For 8 crystals of space group R3 the table gives band gaps. The numbers were calculated with PBEsol, run in GPAW. The mean atomic mass column comes from the formula alone, not from the calculations.

| crystal | mean atomic mass (u) | band gap (eV) |
|---|---|---|
| Pt4Bi7Sb | 197.1 | 0.0 |
| AlGa5As6 | 68.8 | 0.6 |
| HfTiCd2O6 | 54.7 | 2.5 |
| LuAlGa2S6 | 53.4 | 1.3 |
| HfZn2SnO6 | 52.4 | 2.7 |
| CsCdAs3O6 | 51.5 | 2.5 |
| Ni4Si3Ge | 49.0 | 0.0 |
| ScTiAlBiO6 | 42.5 | 0.0 |

Knowing the band gap here tells you little about the mean atomic mass. Averaged over the 4 crystals that contain oxygen, the band gap is 1.9 eV, against 0.5 eV for the rest.